**Table of formation energy and band gap for crystals that contain titanium**

For 14 crystals that contain titanium, the table gives the formation energy and band gap as calculated with PBEsol using ABINIT. No calculation is needed for the mean atomic mass, which the formula fixes.

```
crystal	structure	mean atomic mass (u)	formation energy (eV/atom)	band gap (eV)
ZrTi2Os3	P-3m1	126	-0.62	0.0
TiGa2Ag	P-6m2	74	-0.24	0.0
Zr2TiPb3O9	P3m1	66	-2.47	2.8
Ba2HfTiO6	P4mm	60	-3.33	2.5
Sr2HfTiO6	P4/mmm	50	-3.33	1.9
Ba3ZrTi2O9	P-3m1	50	-3.27	2.1
TiSiAs2O	Cm	48	-0.95	0.0
Zr3TiS8	R-3m	48	-1.51	0.0
BaTi2SnO6	P4/mmm	45	-2.75	1.4
CsRbTiF6	P3m1	42	-3.34	5.1
ZrTiN2	R-3m	42	-1.92	0.0
HfTiGe2O8	Pm	42	-2.43	3.5
SrTiO3	R-3c	37	-3.27	2.0
Ti3NbO8	Cmmm	30	-3.01	0.0
```

At -0.24 eV/atom, the formation energy of TiGa2Ag is the highest in the table. That of CsRbTiF6, at -3.34 eV/atom, is the lowest. In most cases, a crystal with a larger band gap has a lower formation energy. One exception is HfTiGe2O8. It has a larger band gap than Sr2HfTiO6, 3.5 eV against 1.9 eV, but a higher formation energy, -2.43 eV/atom against -3.33 eV/atom. A further exception: Zr2TiPb3O9 has a larger band gap than SrTiO3 (2.8 eV against 2.0 eV), while the formation energy of Zr2TiPb3O9 (-2.47 eV/atom) is higher than that of SrTiO3 (-3.27 eV/atom). Crystals that contain oxygen, 9 in number, average -2.76 eV/atom in formation energy. The remaining ones average -1.53 eV/atom. These calculations say nothing about whether every crystal listed can be made, and some are known only on paper.